**Work function and density of states near the Fermi level for a set of films with (10-11) faces**

This table holds calculated values of the work function and density of states near the Fermi level for 10 films with (10-11) faces. All calculations used r2SCAN and were run in the unnamed code. All structures were first relaxed with PBE and then used as they were.

\begin{tabular}{lrrrr}
\hline
crystal & crystal structure & film & work function (eV) & DOS within 0.2 eV of the Fermi level (states/eV per atom) \\
\hline
Zr(10-11) & hcp & 19.7 Å & 3.805 & 1.128 \\
Ga3Ge2(10-11) & R-3m & 7.9 Å & 4.240 & 0.383 \\
Sn4As3(10-11) & R-3m & 7.2 Å & 4.457 & 0.267 \\
NiPd(10-11) & R-3m & 7.0 Å & 4.763 & 0.905 \\
Ni4Pd(10-11) & R-3m & 4.5 Å & 4.811 & 0.851 \\
ZrCo6Ge6(10-11) & P6/mmm & 11.5 Å & 4.883 & 0.597 \\
TiCo6Ge6(10-11) & P6/mmm & 7.6 Å & 4.944 & 0.711 \\
Pt3Te4(10-11) & R-3m & 10.4 Å & 4.984 & 0.494 \\
CuAu4(10-11) & R-3m & 10.1 Å & 5.019 & 0.306 \\
Co6MoSi6(10-11) & P6/mmm & 11.0 Å & 5.027 & 0.661 \\
\hline
\end{tabular}

The density of states near the Fermi level ranges from 0.267 states/eV per atom for Sn4As3(10-11) to 1.128 states/eV per atom for Zr(10-11). In this table, the density of states near the Fermi level and the work function show no clear relation.